**Calculated elastic constant C33 and elastic constant C11 for crystals of space group R-3m that contain selenium**

Below are the elastic constant C33 and elastic constant C11 for 15 crystals of space group R-3m that contain selenium. All values come from MACE-MPA-0 calculations that I ran in MACE.

```
crystal     C33 (GPa)  C11 (GPa)
Sn2SeO3           152      120.1
Mg2ZnCdSe4        109      102.0
Ge4SnSe5           81       95.8
MgPbSe2            87       82.1
CaPbSe2            71       76.8
Pb2SeS             66       74.7
SrPbSe2            63       71.4
HgSnSe2            69       70.0
Sn5Te2Se3          55       69.9
BaMgSe2            83       67.8
EuZnSe2            94       67.3
HfSn3Se4S4         64       62.0
HgPbSe2            69       59.8
RbBiSe2            53       55.4
Na4Tl2SeC          19       31.0
```

Of all entries, Sn2SeO3 shows the highest elastic constant C11 (120.1 GPa), while Na4Tl2SeC shows the lowest elastic constant C11 (31.0 GPa). I see a tendency for the elastic constant C33 to follow the elastic constant C11: where the elastic constant C11 is higher, the elastic constant C33 is mostly higher too. Not every crystal fits. Compared with EuZnSe2, Pb2SeS has a higher elastic constant C11 (74.7 GPa versus 67.3 GPa) but a lower elastic constant C33 (66 GPa versus 94 GPa). The series MgPbSe2 82.1 GPa, CaPbSe2 76.8 GPa, SrPbSe2 71.4 GPa changes one element down a group of the periodic table, and each step lowers the elastic constant C11.